**Films that contain indium and their surface energy, band gap and density of states near the Fermi level**

Calculations with SIESTA 5.4.2 at the LDA level have now been completed for 6 films that contain indium, and the table gives their surface energy, band gap and density of states near the Fermi level.

| crystal | crystal structure | film | surface energy (J/m²) | band gap (eV) | DOS within 0.2 eV of the Fermi level (states/eV per atom) |
|---|---|---|---|---|---|
| Li2InPd(110) | F-43m | 8.9 Å | 1.156 | 0.00 | 0.480 |
| InNiAg(100) | I4mm | 9.4 Å | 1.516 | 0.00 | 0.548 |
| InSb(100) | I-4m2 | 14.5 Å | 0.593 | 0.00 | 0.467 |
| GaInBiSb(11-20) | R3m | 6.8 Å | 0.503 | 0.00 | 0.109 |
| InAu3(100) | Pmmn | 7.0 Å | 1.185 | 0.00 | 0.427 |
| In3Ni2(10-10) | P-3m1 | 3.8 Å | 1.694 | 0.00 | 0.843 |

Crystals with a higher density of states near the Fermi level mostly have a higher surface energy as well, though not in every case. Against this trend, Li2InPd(110) has a higher density of states near the Fermi level than InAu3(100) (0.480 states/eV per atom and 0.427 states/eV per atom), but its surface energy of 1.156 J/m² is lower than the 1.185 J/m² of InAu3(100). Among these crystals, In3Ni2(10-10) has the highest surface energy (1.694 J/m²) and GaInBiSb(11-20) the lowest (0.503 J/m²).